For 9 crystals that contain chromium, we calculated the maximum zone-centre phonon frequency without LO shift, minimum optical phonon frequency and volume per atom with PET-OMat-S+D3(BJ), using UPET. The results are given below. The column of mean atomic mass is determined by the formula, not by the calculations.

```
crystal    structure  mean atomic mass (u)  max. phonon at Γ, no LO shift (cm⁻¹)  min. optical phonon at Γ (cm⁻¹)  volume per atom (Å³)
CrMoSO5           Pm                 32.50                                   979                             44.3                  17.1
K3LiCr2O8      P-3m1                 25.44                                   961                             42.9                  14.8
K3Cr2CuO8      P-3m1                 29.49                                   953                             64.6                  14.6
RbK3Cr2O8      P-3m1                 31.05                                   947                            −59.0                  18.8
NbCrO4          Cmcm                 34.82                                   892                            133.0                  12.9
CrAsO4          Cmcm                 31.82                                   876                            141.1                  11.5
CrSbO4          Cmcm                 39.63                                   762                            106.9                  12.5
LuCrO3          Pnma                 54.99                                   672                             75.7                  10.7
CrSi2         P6_422                 36.06                                   489                            217.8                  11.5
```

Where the minimum optical phonon frequency is higher, the volume per atom is usually smaller. Compared with LuCrO3, NbCrO4 has a higher minimum optical phonon frequency (133.0 cm⁻¹ against 75.7 cm⁻¹) but a larger volume per atom (12.9 Å³ against 10.7 Å³), contrary to the trend. The minimum optical phonon frequency spans from −59.0 cm⁻¹ for RbK3Cr2O8 to 217.8 cm⁻¹ for CrSi2.

Any negative frequency in the phonon table corresponds to an imaginary mode. Such a mode means that the structure is not stable as given.